## A table of crystals of space group R-3m with their Drude plasma energy and minimum optical phonon frequency

We calculated the Drude plasma energy and minimum optical phonon frequency of 15 crystals of space group R-3m with PBEsol in the unnamed plane-wave code, and the table collects the results.

```
crystal  Drude plasma energy (eV)  min. optical phonon at Γ (cm⁻¹)
InCuSn                        7.4                            57.12
Ba2N                          2.2                            60.75
Sb                            2.5                            91.91
Sr2N                          2.5                           100.86
VMoC2                         6.8                           104.21
TaNbC2                        7.2                           106.80
Zr3Mo2                        4.2                           128.32
Y2C                           2.6                           134.88
PdIrO2                        3.0                           136.30
TiTaGe2                       4.2                           141.69
Nb2W3                         7.0                           153.33
CaSi2                         2.4                           170.06
Sc2SeS                        4.0                           171.38
ZrNbC2                        5.6                           174.70
ZrTiC2                        3.4                           225.30
```

The Drude plasma energy does not follow the minimum optical phonon frequency in any clear way here. Of the crystals listed, 3 contain niobium. Their mean Drude plasma energy is 6.6 eV, compared with 3.8 eV for the others.